# Computed distance to the site's neighbours and change in volume per atom in point defects in crystals that contain silicon

This table gives calculated values of the distance to the site's neighbours and change in volume per atom for 10 point defects in crystals that contain silicon. The calculations used SG4 as implemented in VASP 6.6.1.

| crystal | crystal structure | defect | mean distance to neighbours (Å) | change in volume (%) |
|---|---|---|---|---|
| NiSi | P2_13 | C-doped, cell of 32 atoms | 2.375 | −1.7 |
| Sc2Si2O7 | C2/m | Lu-doped, cell of 33 atoms | 2.228 | 1.3 |
| Nb3Si | Pm-3n | Ta-doped, cell of 32 atoms | 2.937 | 0.0 |
| FeSi | CsCl type | Ge-doped, cell of 32 atoms | 2.397 | 0.8 |
| WSi2 | P6_222 | Pt-doped, cell of 27 atoms | 2.634 | 1.6 |
| Pt2Si | P-62m | 8.33% Ni | 2.702 | −1.5 |
| CdCu2SiS4 | Pmn2_1 | Ag-doped, cell of 32 atoms | 2.490 | −0.6 |
| SiC | R3m | 12.5% Se | 2.872 | 13.0 |
| ZrNi2Si2 | I4/mmm | Hf-doped, cell of 25 atoms | 2.958 | −0.3 |
| Sr3SiO | Imma | Sn-doped, cell of 40 atoms | 3.595 | 0.8 |

Among these crystals, the change in volume per atom is largest for SiC with 12.5% Se and smallest for C-doped NiSi, at 13.0 % and −1.7 % respectively. Knowing the distance to the site's neighbours of a crystal in this table says little about its change in volume per atom.